**Calculated surface energy and mean nearest-neighbour distance of films that contain nickel**

Calculations with SevenNet-0 in SevenNet supply the surface energy and mean nearest-neighbour distance of the 11 films that contain nickel shown below.

```
crystal        crystal structure    film  surface energy (J/m²)  mean nearest-neighbour distance (Å)
NiCu2Pt(010)                C2/m   6.7 Å                  1.828                                 2.48
Ga4Ni3(001)                 C2/m   9.1 Å                  1.085                                 2.39
Fe3Ni2Pt(100)               Cmmm   5.5 Å                  1.879                                 2.48
NiSi(100)                   Pnma  15.3 Å                  1.679                                 2.30
ZrNiGe2(100)              Pmn2_1   7.8 Å                  1.161                                 2.47
Al3Ni(11-20)                R-3m   7.0 Å                  1.137                                 2.49
FeNi3(100)                  Pmmn   8.1 Å                  1.702                                 2.46
CaNiGe(100)               P4/nmm  10.3 Å                  0.729                                 2.55
CoNiGe2(100)              Pmn2_1   5.1 Å                  1.286                                 2.32
AlNi(110)              CsCl type  10.1 Å                  1.081                                 2.45
Fe2NiRu(110)              P4/mmm   8.4 Å                  1.416                                 2.46
```

The surface energy and the mean nearest-neighbour distance do not appear to be related in any systematic way here.